Calculated elastic constant C44, c-axis Drude plasma energy and elastic constant C11 of crystals of space group P4/mmm

The elastic constant C44, c-axis Drude plasma energy and elastic constant C11 of 13 crystals of space group P4/mmm were obtained from PBE calculations performed with VASP and are collected in the table.

```
crystal	C44 (GPa)	c-axis Drude plasma energy (eV)	C11 (GPa)
CaCuO2	32.46	0.56	287.4
AuPd	64.14	5.88	204.5
PdPt	73.18	7.08	313.2
ZnPd	76.24	8.70	215.4
NiAu	92.22	5.77	172.8
TiNbB2	92.70	6.13	359.3
MnNi	105.47	6.23	150.4
Al2NiRh	112.36	5.13	242.9
Al2CoCu	114.64	5.78	202.6
HfTiN2	137.53	7.73	493.1
HfTiC2	165.64	3.53	469.5
AlCo2Ir	175.50	3.93	293.0
Hf2CN	178.32	6.66	502.1
```

- For the crystals listed, the elastic constant C11 does not follow the c-axis Drude plasma energy in any evident way.
- The highest c-axis Drude plasma energy in the table is found for ZnPd (8.70 eV), and the lowest for CaCuO2 (0.56 eV).
- A pair with closely matching c-axis Drude plasma energies is formed by TiNbB2 (6.13 eV) and MnNi (6.23 eV). Their elastic constants C11 are nevertheless clearly apart, at 359.3 GPa and 150.4 GPa.